## Films that contain cadmium: minimum direct gap and ionisation energy

The minimum direct gap and ionisation energy given here for 11 films that contain cadmium come from r2SCAN calculations in the unnamed code. The structures used here are those relaxed with PBE.

| crystal | crystal structure | film | minimum direct gap (eV) | ionisation energy (eV) |
|---|---|---|---|---|
| Zn3CdS4(11-20) | P3m1 | 9.8 Å | 2.62 | 6.39 |
| Cd4SeS3(11-20) | P3m1 | 10.6 Å | 1.96 | 6.20 |
| CdHgS2(11-20) | P3m1 | 8.4 Å | 1.64 | 6.19 |
| MgCd3O4(010) | Cm | 8.9 Å | 1.31 | 5.97 |
| Cd5Te4Se(010) | R3m | 9.3 Å | 1.73 | 5.66 |
| ZnCd4Te5(100) | Imm2 | 9.2 Å | 1.85 | 5.57 |
| CdPbSeS(11-20) | R3m | 4.2 Å | 2.26 | 5.51 |
| CdSnTe3(11-20) | R3m | 8.9 Å | 1.12 | 5.00 |
| CdPbTe2(10-10) | R-3m | 6.5 Å | 0.90 | 4.93 |
| CdAs(001) | Pbca | 8.2 Å | 1.01 | 4.73 |
| Ca2Zn3CdSb4(10-11) | – | 14 Å, Cd at the surface | 0.80 | 4.10 |

Where the ionisation energy is higher, the minimum direct gap is mostly larger as well. Against this, CdHgS2(11-20) has a higher ionisation energy than CdPbSeS(11-20) (6.19 eV against 5.51 eV) but a smaller minimum direct gap (1.64 eV against 2.26 eV). Of these crystals, Zn3CdS4(11-20) has the largest minimum direct gap, at 2.62 eV, and Ca2Zn3CdSb4(10-11) the smallest minimum direct gap, at 0.80 eV.